Computed distance to the site's neighbours and substitution energy in point defects in crystals that contain selenium

The table below lists the distance to the site's neighbours and substitution energy of 12 point defects in crystals that contain selenium, which I calculated with PBEsol in the unnamed plane-wave code.

\begin{tabular}{lrrrr}
\hline
crystal & crystal structure & defect & mean distance to neighbours (Å) & substitution energy (eV) \\
\hline
Bi3SbSe3 & P2\_1/m & As-doped, cell of 28 atoms & 2.7928 & 0.727 \\
CdSe & rock salt & Hg-doped, cell of 32 atoms & 2.8508 & 0.712 \\
MgZn4Se4S & R3m & Li-doped, cell of 30 atoms & 2.4800 & 0.205 \\
HfTiSe2S2 & – & Cl-doped, sheet, cell of 36 atoms & 2.6294 & -0.628 \\
Cd8Se3S5 & P3m1 & Cl-doped, cell of 48 atoms & 2.7714 & 0.400 \\
Sn3Se5S & – & P-doped, sheet, cell of 27 atoms & 2.6042 & 1.923 \\
MgSe & wurtzite & Ag-doped, cell of 48 atoms & 2.5919 & 3.456 \\
TiPtTeSe3 & – & As-doped, sheet, cell of 36 atoms & 2.6296 & 0.602 \\
GaInSe2 & – & Hg-doped, sheet, cell of 32 atoms & 2.7272 & 1.155 \\
Cu3PSe4 & Pmn2\_1 & Sn-doped, cell of 32 atoms & 2.5504 & -0.719 \\
GeSn2Se5S & – & Bi-doped, sheet, cell of 27 atoms & 2.8299 & 0.925 \\
Cu2ZnSnSe4 & I-4 & As-doped, cell of 40 atoms & 2.5436 & 1.359 \\
\hline
\end{tabular}

Of the crystals in the table, Ag-doped MgSe has the highest substitution energy (3.456 eV) and Sn-doped Cu3PSe4 the lowest (-0.719 eV). I can make out no clear relation between substitution energy and distance to the site's neighbours in this table.

Every defect considered is neutral, and I measure its energy against the pure elements as the source and sink of atoms.